We calculated the density of states near the Fermi level and distance to the site's neighbours of 12 point defects in crystals that contain scandium with PBEsol in the unnamed plane-wave code, and the results are listed below.

```
crystal	crystal structure	defect	DOS within 0.4 eV of the Fermi level (states/eV per atom)	mean distance to neighbours (Å)
Y2Sc3N5	R-3m	20% O	0.16	2.31
Mg2Sc6O	Fm-3m	Ca-doped, cell of 36 atoms	1.19	3.26
Sc5N4	R-3m	25% P	0.37	2.52
Sc7P3	P6_3mc	Nb-doped, cell of 40 atoms	0.95	2.60
Sc3InN	Pm-3m	C-doped, cell of 40 atoms	0.43	2.22
Sc6In2O	Fm-3m	Cd-doped, cell of 36 atoms	0.99	3.14
ScInPdPt	F-43m	Cd-doped, cell of 32 atoms	0.49	2.82
ScAl2	cubic Laves	Hf-doped, cell of 24 atoms	0.51	3.13
ScN	rock salt	Ca-doped, cell of 54 atoms	0.11	2.34
Sc	fcc	Ta-doped, cell of 27 atoms	1.67	3.10
ScB2	P6/mmm	N-doped, cell of 24 atoms	0.28	1.80
Sc4GaPt3	R-3m	In-doped, cell of 32 atoms	0.66	3.04
```

A higher density of states near the Fermi level mostly goes with a larger distance to the site's neighbours here, although the trend is not strict. Not all crystals follow this pattern. The density of states near the Fermi level is higher for Nb-doped Sc7P3 (0.95 states/eV per atom) than for Hf-doped ScAl2 (0.51 states/eV per atom), whereas the distance to the site's neighbours of Nb-doped Sc7P3 (2.60 Å) is smaller than that of Hf-doped ScAl2 (3.13 Å). The mean distance to the site's neighbours is 2.35 Å among the 4 crystals that contain nitrogen, compared with 2.86 Å among the rest.